Lattice parameter a and lattice parameter b across crystals of space group Fmmm that contain nitrogen

We now look at 8 crystals of space group Fmmm that contain nitrogen. Their lattice parameter a and lattice parameter b, as given below, come from MACE-MPA-0 calculations carried out in MACE. The mean atomic mass is simply worked out from the formula, so it is not a result of the calculations.

```
crystal      mean atomic mass (u)  a (Å)   b (Å)
Sc3InN4                        38   6.41  9.1032
Y2Sc4AlInN8                    38   6.51  9.3170
V2FeCo5N2                      48   7.35  7.3672
TiTaN2O                        55   7.50  7.6852
TaAlN2O                        50   7.52  7.7363
TaSbN2O                        69   7.76  8.2496
LaTaN2O                        73   7.93  8.0832
BaCo2CN                        56   8.72  8.6599
```

The largest lattice parameter a in the table belongs to BaCo2CN (8.72 Å). The smallest lattice parameter a belongs to Sc3InN4 (6.41 Å). There is a general tendency for the lattice parameter a to be larger in crystals whose mean atomic mass is higher. Compare TiTaN2O with TaAlN2O. Although the mean atomic mass of TiTaN2O (55 u) is higher than that of TaAlN2O (50 u), the lattice parameter a of TiTaN2O (7.50 Å) is smaller than that of TaAlN2O (7.52 Å).